With PBEsol in VASP, we calculate the Young's modulus and lattice parameter a of 7 crystals with the rock-salt structure and list them below.

```
crystal,Young's modulus (GPa),a (Å)
KH,26.8,5.6041
LiH,96.8,3.9729
TaGe,175.7,5.1992
BeO,406.5,3.6229
RbH,22.1,5.9267
InS,41.3,5.5842
NaH,47.8,4.7920
```

The lattice parameter a and the Young's modulus mostly move in opposite directions in this table. The tendency fails for TaGe against LiH: the lattice parameter a of TaGe is larger (5.1992 Å versus 3.9729 Å), and still its Young's modulus is higher (175.7 GPa versus 96.8 GPa). The Young's modulus is highest for BeO and lowest for RbH: 406.5 GPa against 22.1 GPa. Down the group, the Young's modulus goes down steadily: LiH 96.8 GPa, NaH 47.8 GPa, KH 26.8 GPa, RbH 22.1 GPa.